### Calculated distance to the site's neighbours and change in volume per atom of point defects in crystals that contain tungsten

For 18 point defects in crystals that contain tungsten, the distance to the site's neighbours and change in volume per atom were calculated with PET-OMat-S in UPET. The values are collected in the following table.

```
crystal,crystal structure,defect,mean distance to neighbours (Å),change in volume (%)
ZrHfWMo3,R3m,"Fe-doped, cell of 24 atoms",2.6290,-1.391
Rh2WO6,P4_2/mnm,"Cr-doped, cell of 36 atoms",1.9996,-1.121
WSiGe,I4mm,"Mn-doped, cell of 27 atoms",2.6504,-0.998
WMoN2,Pmm2,"V-doped, cell of 32 atoms",2.1644,-0.987
NaNbWO6,R3,"V-doped, cell of 36 atoms",1.9253,-0.474
HfW2,cubic Laves,"Zr-doped, cell of 24 atoms",3.1990,0.230
W3Mo2Si6Ge4,I4mm,12.5% As,2.7506,0.274
WSi2,I4/mmm,5.56% Fe,2.6190,0.280
W,bcc,3.12% Nb,2.7780,0.348
Co3W,P6_3/mmc,"Cu-doped, cell of 24 atoms",2.5574,0.685
WSiC2,P6_3mc,"B-doped, cell of 32 atoms",2.1017,0.723
W3MoSi8,P2/m,6.25% As,2.6674,0.934
Hf3W3C5,Cm,20% B,2.2587,1.985
Nb4WCN4,P3m1,"P-doped, cell of 40 atoms",2.3644,2.395
TaWN2,Pmm2,"Cl-doped, cell of 32 atoms",2.3733,2.603
WMoO6,P4/n,8.33% N,1.7158,2.848
TiTaW2,P2/m,12.5% Bi,3.0653,3.292
Nb2WMo,Pmm2,25% Pb,3.0672,3.676
```

The distance to the site's neighbours ranges from 1.7158 Å for WMoO6 with 8.33% N to 3.1990 Å for Zr-doped HfW2. Within this set, the change in volume per atom does not follow the distance to the site's neighbours in any clear way. Fe-doped ZrHfWMo3 and W3MoSi8 with 6.25% As differ little in distance to the site's neighbours (2.6290 Å and 2.6674 Å) but markedly in change in volume per atom (-1.391 % and 0.934 %).